Density and mean nearest-neighbour distance of crystals of space group Cmm2 that contain tungsten

Below are calculated density and mean nearest-neighbour distance for 8 crystals of space group Cmm2 that contain tungsten. Method: PBE, program: GPAW. The mean atomic mass column isn't a calculated result. It follows directly from the formula.

| crystal | density (g/cm³) | mean atomic mass (u) | mean nearest-neighbour distance (Å) |
|---|---|---|---|
| TaAgW2 | 16.1 | 164.12 | 2.75 |
| TiTaW2 | 14.8 | 149.12 | 2.74 |
| Nb2WMo | 11.5 | 116.40 | 2.75 |
| Nb2WMo3 | 11.0 | 109.58 | 2.75 |
| NbW2MoC4 | 11.7 | 75.57 | 2.20 |
| Ta2WMoSi8 | 8.4 | 72.20 | 2.65 |
| NbVW2O8 | 7.9 | 53.29 | 1.96 |
| WMoO6 | 5.4 | 46.97 | 1.77 |

There is a rough trend. A higher mean atomic mass usually comes with a higher density. Compare Nb2WMo and NbW2MoC4: Nb2WMo has a mean atomic mass of 116.40 u and NbW2MoC4 one of 75.57 u, so Nb2WMo has the higher mean atomic mass. Its density is lower, though: 11.5 g/cm³ for Nb2WMo, 11.7 g/cm³ for NbW2MoC4.